Point defects in crystals that contain zinc: outward shift of the neighbours and gap between filled and empty levels

Using PBE in VASP 6.6.1, we calculated the outward shift of the neighbours and gap between filled and empty levels of 8 point defects in crystals that contain zinc, and the results are listed below.

```
crystal    crystal structure                                                defect  mean outward shift of neighbours (Å)  gap between filled and empty levels (eV)
Zn4TeSe3               P-43m                          Te vacancy, cell of 31 atoms                                -0.215                                       1.3
Zn4HgTe5                 R3m            Zn vacancy (site 4 of 4), cell of 29 atoms                                -0.116                                       0.0
Zn5CdSeS5               P3m1             S vacancy (site 1 of 5), cell of 35 atoms                                -0.056                                       1.4
MgZnCdTe3               P3m1  Te vacancy (next to 1 Cd and 3 Zn), cell of 23 atoms                                -0.044                                       1.1
Cu2ZnSnS4                I-4                          Sn vacancy, cell of 31 atoms                                -0.044                                       0.0
Mg6ZnCdO8             P4/mmm     Zn-on-Mg antisite (site 2 of 3), cell of 32 atoms                                 0.031                                       1.2
Zn5SeS4                  I-4                    Se-on-S antisite, cell of 30 atoms                                 0.089                                       1.8
Zn2SiO4                I-42d                          Zn vacancy, cell of 27 atoms                                 0.116                                       0.0
```

Knowing the outward shift of the neighbours of a crystal in this set tells you little about its gap between filled and empty levels.